Crystals of the Cu3Au type: Debye temperature, elastic constant C11, volume per atom and elastic constant C12

This data set contains 7 crystals of the Cu3Au type. For each, Quantum ESPRESSO with PBEsol provides the calculated Debye temperature, elastic constant C11, volume per atom and elastic constant C12.

```
crystal,elastic Debye temperature (K),C11 (GPa),volume per atom (Å³),C12 (GPa)
NiAu3,183.36,209.43,15.368,173.7
TiPd3,425.59,308.49,14.476,160.1
NiW3,313.63,344.58,14.380,269.9
Al3Co,550.18,215.92,13.299,97.8
CaPb3,153.18,62.23,28.810,34.6
Al3Ag,289.75,153.27,16.386,61.2
Li3As,353.72,51.45,14.986,27.5
```

The table's largest volume per atom belongs to CaPb3 (28.810 Å³), its smallest to Al3Co (13.299 Å³). As a rule, though not without exceptions, the volume per atom is smaller where the Debye temperature is higher. TiPd3 and NiW3 run against this tendency: TiPd3 has the higher Debye temperature (425.59 K against 313.63 K), yet its volume per atom is larger (14.476 Å³ against 14.380 Å³).